# Calculated Debye temperature, shear modulus, volume per atom and density of crystals of space group R-3m

This entry collects calculated values of the Debye temperature, shear modulus, volume per atom and density for 14 crystals of space group R-3m. All calculations were carried out in MACE 0.3.16 at the MACE-MPA-0 level.

| crystal | elastic Debye temperature (K) | shear modulus (GPa) | volume per atom (Å³) | density (g/cm³) |
|---|---|---|---|---|
| Lu2BiP | 223.1 | 38.01 | 24.92 | 9.83 |
| Co3Cu3Sn2 | 267.3 | 33.24 | 13.46 | 9.33 |
| AuSbO2 | 176.1 | 15.24 | 17.68 | 8.23 |
| Y4Hf3SnO14 | 523.1 | 98.24 | 13.20 | 7.05 |
| RbBiO2 | 273.6 | 34.43 | 19.30 | 7.02 |
| SrAg4P2 | 209.9 | 19.84 | 20.16 | 6.84 |
| Eu2ZnAl3 | 329.7 | 45.33 | 21.69 | 5.75 |
| YSc2Ga2N5 | 564.1 | 82.48 | 11.35 | 5.68 |
| LaTlS2 | 201.1 | 20.03 | 29.91 | 5.65 |
| Si3Ge3N8 | 971.0 | 205.69 | 9.21 | 5.33 |
| Sn2Se3S | 216.6 | 20.05 | 26.92 | 5.21 |
| MgCd | 173.9 | 10.81 | 22.61 | 5.02 |
| MnCoS2 | 358.4 | 34.78 | 14.85 | 4.98 |
| Ge3Sn3P8 | 234.3 | 16.87 | 22.01 | 4.43 |

Within this table, the shear modulus and the density show no clear relation to each other. At the upper end of the density values stands Lu2BiP, with 9.83 g/cm³. At the lower end stands Ge3Sn3P8, with 4.43 g/cm³. For the subset of 3 crystals that contain sulfur, the average density amounts to 5.28 g/cm³, whereas the other crystals give an average of 6.77 g/cm³.